Crystals of space group P2_1/c: calculated maximum zone-centre phonon frequencies without LO shift

The table lists the maximum zone-centre phonon frequencies without LO shift of 10 crystals of space group P2_1/c, as calculated with r2SCAN in the unnamed plane-wave code. The mean atomic mass is included for reference and follows from the formula rather than from the calculations.

```
crystal,mean atomic mass (u),"max. phonon at Γ, no LO shift (cm⁻¹)"
HfSe2,112,244.90
CoAs2,70,323.26
ZrSnO4,46,763.50
GeSnO4,43,802.83
HfTiO4,48,807.72
SnO2,50,829.68
TaNO,70,844.87
SnSiO4,35,849.76
ZrSiO4,31,851.33
GeO2,35,1048.57
```

Of all entries, GeO2 has the highest maximum zone-centre phonon frequency without LO shift, at 1048.57 cm⁻¹, while HfSe2 has the lowest, at 244.90 cm⁻¹. Crystals with a higher maximum zone-centre phonon frequency without LO shift tend to have a lower mean atomic mass. This tendency is not followed by TaNO and ZrSnO4. Although TaNO has the higher maximum zone-centre phonon frequency without LO shift (844.87 cm⁻¹, compared with 763.50 cm⁻¹ for ZrSnO4), its mean atomic mass of 70 u is higher than the 46 u of ZrSnO4.